### Table of calculated mean nearest-neighbour distance, density, effective electron mass and minimum direct gap: crystals of space group R-3

The table below lists the mean nearest-neighbour distance, density, effective electron mass and minimum direct gap of 6 crystals of space group R-3. All values were calculated with HSE06+D3 in VASP.

```
crystal  mean nearest-neighbour distance (Å)  density (g/cm³)  electron mass (mₑ)  minimum direct gap (eV)
SiBiTe3                                 2.60             6.11                 0.1                    1.343
GeBr3                                   2.29             3.35                 1.3                    3.932
GeCl3                                   2.12             2.25                 1.5                    4.885
GeI3                                    2.50             4.04                 1.5                    3.006
S                                       2.04             2.05                 1.3                    3.514
Se                                      2.34             4.42                 0.6                    2.638
```

In most cases, a higher density goes together with a smaller minimum direct gap. One exception: GeBr3 has a higher density than S (3.35 g/cm³ against 2.05 g/cm³), while the minimum direct gap of GeBr3 is larger (3.932 eV against 3.514 eV).